We calculated the minimum direct gap and ionisation energy of 11 films that contain titanium with PBE in VASP 6.6.1. The table gives the values. The geometries came from an earlier relaxation with PBEsol.

```
crystal          crystal structure                     film  minimum direct gap (eV)  ionisation energy (eV)
Hf2Ti2TeO7(100)                  –  12 Å, Te at the surface                      0.5                    5.09
TiO2(10-11)                 P6_222                    7.8 Å                      3.5                    7.87
HfTiO4(100)                   C2/m                   10.1 Å                      2.5                    5.93
ZrTiO4(001)                 I4_1/a                   10.4 Å                      3.1                    7.35
Hf2Ti2SO7(100)                   –    8 Å, S at the surface                      2.9                    7.28
Sr2ZrTiO6(100)                I4/m                   11.2 Å                      3.0                    6.11
Hf2Ti2SeO7(100)                  –  12 Å, Se at the surface                      1.3                    5.98
TiSiGeC(11-20)                P3m1                    7.3 Å                      0.4                    4.44
Ti2CO2(100)                  I-4m2                    9.8 Å                      0.2                    4.34
TiSiO4(100)                   Cmmm                    6.2 Å                      3.4                    7.77
SrTiO3(100)                 I4/mcm                   11.0 Å                      2.6                    6.25
```

In this set, the minimum direct gap was largest for TiO2(10-11), with 3.5 eV, and smallest for Ti2CO2(100), with 0.2 eV. Across the table, the ionisation energy was generally higher for crystals whose minimum direct gap was larger. Against this tendency, HfTiO4(100) had a larger minimum direct gap than Hf2Ti2SeO7(100) (2.5 eV against 1.3 eV) but an ionisation energy that was lower (5.93 eV against 5.98 eV).